**Crystals that contain arsenic: density, Poisson's ratio, estimated Vickers hardness and Debye temperature**

Set out below are the density, Poisson's ratio, estimated Vickers hardness and Debye temperature of 6 crystals that contain arsenic. Every value was calculated with VASP 6.6.1, using PBEsol.

```
crystal,density (g/cm³),Poisson's ratio,estimated Vickers hardness (GPa),elastic Debye temperature (K)
In4As3P (Pmm2),5.39,0.30,4.1,246.5
AlGaIn4As6 (P3m1),5.27,0.29,4.4,261.1
Ga3SbAs2 (Imm2),5.43,0.24,5.7,300.6
GaAs (wurtzite),5.30,0.25,6.5,331.6
Al4SbAs3 (Cm),3.86,0.27,5.4,348.9
Al3Ga3SbAs3P2 (Cm),4.23,0.26,6.3,364.9
```

The density and the Debye temperature broadly move in opposite directions: where the one is higher, the other is usually lower. Compare Ga3SbAs2 with In4As3P: the density is higher for Ga3SbAs2 (5.43 g/cm³, against 5.39 g/cm³), whereas the Debye temperature is higher (300.6 K, against 246.5 K).

With densities of 5.27 g/cm³ and 5.30 g/cm³, AlGaIn4As6 and GaAs are hardly distinguishable in this respect, yet the Debye temperature is 261.1 K for the one and 331.6 K for the other. A mean density of 4.45 g/cm³ is found for the 3 crystals that contain aluminium, and one of 5.37 g/cm³ for the remaining crystals.